The c-axis Drude plasma energy, longitudinal speed of sound, mean nearest-neighbour distance and shear modulus below were calculated for 6 crystals of space group P4/mmm that contain silver with PBEsol, using VASP.

| crystal | c-axis Drude plasma energy (eV) | longitudinal speed of sound (km/s) | mean nearest-neighbour distance (Å) | shear modulus (GPa) |
|---|---|---|---|---|
| NiAgRu2 | 4.887 | 5.584 | 2.58 | 86.40 |
| NiCu2Ag | 6.231 | 4.905 | 2.58 | 54.30 |
| NiAg | 5.387 | 4.741 | 2.66 | 53.60 |
| SrAgO2 | 0.730 | 5.227 | 2.23 | 53.23 |
| Al3NiAg2 | 5.636 | 5.146 | 2.62 | 41.03 |
| AgAu | 8.343 | 3.581 | 2.85 | 35.03 |

The mean nearest-neighbour distance is mostly smaller where the longitudinal speed of sound is higher. NiAgRu2 and SrAgO2 break the pattern. The longitudinal speed of sound of NiAgRu2 is higher (5.584 km/s against 5.227 km/s), but its mean nearest-neighbour distance is larger (2.58 Å against 2.23 Å). The largest mean nearest-neighbour distance belongs to AgAu (2.85 Å), the smallest to SrAgO2 (2.23 Å).